The table below lists the net spin moment per atom and density of states near the Fermi level of 8 crystals that contain cobalt, all calculated with vdW-DF-C09 in SIESTA. Structures were not relaxed in these runs but taken from a prior relaxation with PBEsol.

```
crystal           net moment per atom (μB)  DOS within 0.2 eV of the Fermi level (states/eV per atom)
Al2CoAg (P4/mmm)                       0.1                                                       0.45
CoMo3 (Pm-3n)                          0.2                                                       1.25
CoCu2Ag (P-6m2)                        0.4                                                       0.70
CoAg3 (Cmmm)                           0.4                                                       0.84
In4Co3Au (P3m1)                        0.5                                                       0.92
CoNiCu2 (P4mm)                         0.5                                                       0.72
Co4Ru (C2/m)                           0.9                                                       1.52
ScCo5 (P6/mmm)                         1.1                                                       1.61
```

Of all the entries, ScCo5 comes out with the largest net spin moment per atom (1.1 μB) and Al2CoAg with the smallest net spin moment per atom (0.1 μB). Broadly speaking, crystals whose density of states near the Fermi level is higher mostly have a larger net spin moment per atom too. One exception is CoMo3 against CoNiCu2: CoMo3 has the higher density of states near the Fermi level (1.25 states/eV per atom against 0.72 states/eV per atom), yet its net spin moment per atom is smaller, at 0.2 μB compared with 0.5 μB. Of the crystals in the table, 3 contain silver. Their mean net spin moment per atom is 0.3 μB, while that of the others is 0.6 μB.